**Mean nearest-neighbour distance and formation energy of crystals that contain nitrogen**

We calculate the mean nearest-neighbour distance and formation energy of 8 crystals that contain nitrogen with PET-OMat-S, running UPET 0.3.1, and collect the results in this table.

| crystal | structure | mean nearest-neighbour distance (Å) | formation energy (eV/atom) |
|---|---|---|---|
| Sr2N | R-3m | 2.62 | -0.5820 |
| Ti2VN3 | I4/mmm | 2.07 | -1.5306 |
| HfTi3C3N | R3m | 2.18 | -1.1358 |
| Hf2Si3GeN8 | Cm | 1.85 | -0.8316 |
| YAlIn2N4 | Pmm2 | 2.24 | -0.4736 |
| Y4TaN5 | I4 | 2.24 | -1.6426 |
| CuMoN2 | P6_3/mmc | 2.13 | 0.0456 |
| Al2GaB2N5 | R3m | 1.71 | -0.8362 |

At 2.62 Å, the mean nearest-neighbour distance of Sr2N is the largest in the table. Al2GaB2N5 sits at the other end with 1.71 Å. The formation energy and the mean nearest-neighbour distance show no clear relation in this table. These results describe crystals that may or may not be made in practice, and some of them exist only on paper.